For 12 crystals of space group P-6m2 that contain tellurium, the lattice parameter c, mean nearest-neighbour distance and density were calculated with r2SCAN+D3(BJ) using GPAW 26.7.0. The results are tabulated below. The mean atomic mass in the table was not a calculated result but followed from the formula.

| crystal | c (Å) | mean nearest-neighbour distance (Å) | mean atomic mass (u) | density (g/cm³) |
|---|---|---|---|---|
| NbTlTe2Se2 | 12.365 | 2.81 | 118 | 7.672 |
| WTeS | 13.287 | 2.57 | 114 | 8.937 |
| InTe | 17.736 | 2.81 | 121 | 5.659 |
| TiWTe2Se2 | 13.583 | 2.65 | 107 | 7.599 |
| CdSnTeSe | 17.039 | 2.76 | 109 | 5.058 |
| ReTeS | 12.918 | 2.54 | 115 | 9.116 |
| WMoTe2Se2 | 13.605 | 2.62 | 115 | 8.425 |
| Al2TeSe | 16.881 | 2.55 | 65 | 3.858 |
| GaInTe2 | 17.305 | 2.68 | 110 | 5.575 |
| GaTe | 16.882 | 2.54 | 99 | 5.423 |
| HfWTe2Se2 | 13.701 | 2.71 | 129 | 8.667 |
| ReMoTe2S2 | 12.953 | 2.55 | 100 | 7.760 |

Of all entries, InTe gave the largest lattice parameter c (17.736 Å) and NbTlTe2Se2 the smallest (12.365 Å). In general, the density was lower where the lattice parameter c was larger.

InTe and Al2TeSe went against this tendency. InTe had the larger lattice parameter c (17.736 Å against 16.881 Å), yet its density (5.659 g/cm³) was higher than that of Al2TeSe (3.858 g/cm³). The 3 crystals that contain sulfur had a mean lattice parameter c of 13.053 Å. The others had a mean of 15.455 Å.